### Computed surface energy, work function and maximum atomic spin moment of films with (010) faces

The following table holds the surface energy, work function and maximum atomic spin moment of 9 films with (010) faces. All values come from calculations with PBEsol in GPAW 26.7.0.

\begin{tabular}{lrrrrr}
\hline
crystal & crystal structure & film & surface energy (J/m²) & work function (eV) & max. spin moment of an atom (μB) \\
\hline
MgFeF4(010) & Cmmm & 3.4 Å & 0.800 & 3.311 & 3.6 \\
TiTaAl3Co(010) & Amm2 & 7.5 Å & 1.964 & 4.042 & 0.0 \\
VWSi3Ge(010) & Amm2 & 6.8 Å & 2.248 & 4.315 & 0.7 \\
NaMnH4(010) & Cmmm & 10.2 Å & 0.117 & 4.535 & 2.8 \\
FeNiB2(010) & Amm2 & 4.3 Å & 3.370 & 4.855 & 1.9 \\
AlCo2Ir(010) & Immm & 4.1 Å & 2.183 & 4.883 & 1.5 \\
CoNiCu(010) & Imm2 & 3.5 Å & 2.384 & 4.942 & 1.8 \\
CoRh(010) & Amm2 & 7.4 Å & 2.676 & 4.976 & 1.9 \\
FeCo(010) & Cmmm & 6.0 Å & 2.641 & 5.041 & 2.7 \\
\hline
\end{tabular}

FeCo(010) gives the largest work function, 5.041 eV. At the other end, MgFeF4(010) gives 3.311 eV. The table shows a tendency for the work function to increase with the surface energy. A case that does not fit is the comparison of TiTaAl3Co(010) (surface energy 1.964 J/m², work function 4.042 eV) with NaMnH4(010) (surface energy 0.117 J/m², work function 4.535 eV), where the higher surface energy is accompanied by a smaller work function.